# Work function and density of states near the Fermi level of films that contain germanium

For 11 films that contain germanium we calculated work function and density of states near the Fermi level with WC, using GPAW, and collected the results in the table. All structures used here come from a prior relaxation with r2SCAN.

| crystal | crystal structure | film | work function (eV) | DOS within 0.2 eV of the Fermi level (states/eV per atom) |
|---|---|---|---|---|
| Ti2SiGe(100) | C2/m | 8.7 Å | 3.74 | 0.703 |
| Zr2TaGe2(100) | P4/mbm | 3.5 Å | 3.97 | 1.488 |
| WMoSi3Ge(010) | Amm2 | 6.8 Å | 4.38 | 0.680 |
| GePb2C(11-20) | R3m | 6.1 Å | 3.20 | 0.326 |
| GeC(001) | rock salt | 6.5 Å | 4.67 | 0.438 |
| LiPd2Ge(110) | Heusler | 8.5 Å | 4.29 | 0.391 |
| RhGe(001) | Pnma | 12.9 Å | 4.55 | 0.473 |
| IrGe(010) | Pnma | 7.1 Å | 4.77 | 0.514 |
| NiPtGe2(100) | Pmn2_1 | 5.4 Å | 4.63 | 0.537 |
| Si2GeSnC2(100) | I-4m2 | 6.9 Å | 4.53 | 0.249 |
| GePb3C2(11-20) | P3m1 | 7.8 Å | 4.11 | 0.382 |

In this table, the density of states near the Fermi level and the work function are not related in any clear way. A mean density of states near the Fermi level of 0.349 states/eV per atom holds for the 4 crystals that contain carbon, compared with 0.684 states/eV per atom for the others.